**Calculated substitution energy, change in volume per atom and distance to the site's neighbours of carbon-doped crystals that contain nitrogen**

Listed below are the substitution energy, change in volume per atom and distance to the site's neighbours of 9 carbon-doped crystals that contain nitrogen, as obtained from calculations at the PBEsol level with Quantum ESPRESSO 7.5.

| crystal | crystal structure | defect | substitution energy (eV) | change in volume (%) | mean distance to neighbours (Å) |
|---|---|---|---|---|---|
| BN | wurtzite | C-doped, cell of 36 atoms | 4.67 | 0.788 | 1.580 |
| Sc3AlN4 | Pmmm | C-doped, +0.75% biaxial strain in the (100) plane, cell of 32 atoms | 4.22 | 0.421 | 2.185 |
| YSc4GaN6 | P2/m | C-doped, cell of 24 atoms | 4.02 | 1.283 | 2.264 |
| Al2GaN3 | I4/mmm | C-doped, cell of 30 atoms | 3.91 | 0.945 | 2.059 |
| GaInN2 | P3m1 | C-doped, cell of 36 atoms | 3.40 | 0.451 | 1.999 |
| Ge3N4 | Fd-3m | C-doped, cell of 28 atoms | 3.32 | 0.954 | 1.988 |
| Si2GeN4 | Cc | C-doped, cell of 28 atoms | 3.16 | 1.166 | 1.851 |
| ZnGeN2 | R3m | C-doped, −0.8% biaxial strain in the (0001) plane, cell of 28 atoms | 3.00 | 0.519 | 1.914 |
| NbN | WC type | C-doped, cell of 36 atoms | 1.94 | 0.220 | 2.216 |

The data do not indicate a systematic dependence of the substitution energy on the change in volume per atom. Among the crystals in the table, C-doped BN has the highest substitution energy, at 4.67 eV, and C-doped NbN has the lowest substitution energy, at 1.94 eV. All defects are taken as neutral. Their energies are given for atoms exchanged with the pure elements.